Listed here are 19 films that contain palladium together with their density of states near the Fermi level and work function, each obtained from a PBE calculation in GPAW.

\begin{tabular}{lrrrr}
\hline
crystal & crystal structure & film & DOS within 0.2 eV of the Fermi level (states/eV per atom) & work function (eV) \\
\hline
Pd5Rh2(001) & – & 14 Å, Rh at the surface & 2.203 & 5.157 \\
PdIr2(100) & I4/mmm & 4.1 Å & 1.833 & 4.885 \\
Pd3Ir2(001) & – & 10 Å, Ir at the surface & 1.641 & 5.681 \\
Ni3Pd2(100) & C2/m & 11.2 Å & 1.621 & 4.847 \\
Fe2Ni2Pd(001) & – & 13 Å, Pd at the surface & 0.917 & 4.496 \\
YAlPd(10-10) & P-62m & 12.4 Å & 0.780 & 3.034 \\
Pd4S(100) & P-42\_1c & 7.8 Å & 0.743 & 4.935 \\
NiPdBi2(11-20) & P-3m1 & 8.5 Å & 0.627 & 4.321 \\
TiAgPd2(100) & Pmmn & 6.9 Å & 0.605 & 4.494 \\
Ti2PdPtSi4(010) & – & 13 Å, Pd at the surface & 0.505 & 4.470 \\
Mg2ZnPd(110) & Heusler & 9.1 Å & 0.503 & 3.839 \\
PdBi2(110) & C2/m & 8.2 Å & 0.484 & 4.144 \\
GaPd2(010) & Pnma & 8.2 Å & 0.471 & 4.564 \\
Co2CuPdSi4(010) & – & 12 Å, Pd at the surface & 0.419 & 4.243 \\
ZnPd2(010) & Pnma & 6.3 Å & 0.374 & 4.714 \\
Ag3Pd(100) & Pnnm & 7.5 Å & 0.350 & 4.643 \\
PdGe(100) & Pnma & 8.8 Å & 0.348 & 4.547 \\
PdTeSe(11-20) & P3m1 & 9.8 Å & 0.303 & 4.596 \\
Pd3Te4I2(10-10) & – & 11 Å, I at the surface & 0.294 & 5.150 \\
\hline
\end{tabular}

No clear connection between the density of states near the Fermi level and the work function can be seen among these crystals. Among these crystals, Pd5Rh2(001) has the highest density of states near the Fermi level, at 2.203 states/eV per atom, and Pd3Te4I2(10-10) the lowest, at 0.294 states/eV per atom.